**Computed mean nearest-neighbour distance and density for crystals of space group C2/m**

The mean nearest-neighbour distance and density of the 9 crystals of space group C2/m in the following table are calculated values, obtained with WC as implemented in SIESTA 5.4.2.

| crystal | mean nearest-neighbour distance (Å) | density (g/cm³) |
|---|---|---|
| Ta6C5 | 2.149 | 14.59 |
| VW3O8 | 1.954 | 9.47 |
| Pd3Sb4 | 2.739 | 8.90 |
| CdAuP3 | 2.334 | 6.72 |
| Ba2LaSbO6 | 2.204 | 6.48 |
| Y2AlN3 | 2.196 | 5.31 |
| Al3Ag | 2.828 | 4.77 |
| MgSiO3 | 1.785 | 3.60 |
| Li3AlGa2S6 | 2.487 | 3.22 |

Of all the crystals in the table, Ta6C5 shows the highest density (14.59 g/cm³) and Li3AlGa2S6 the lowest (3.22 g/cm³). Across these entries, the mean nearest-neighbour distance does not follow the density in any recognizable way. For the 3 crystals that contain aluminium, the mean density comes to 4.43 g/cm³, and for the others to 8.29 g/cm³.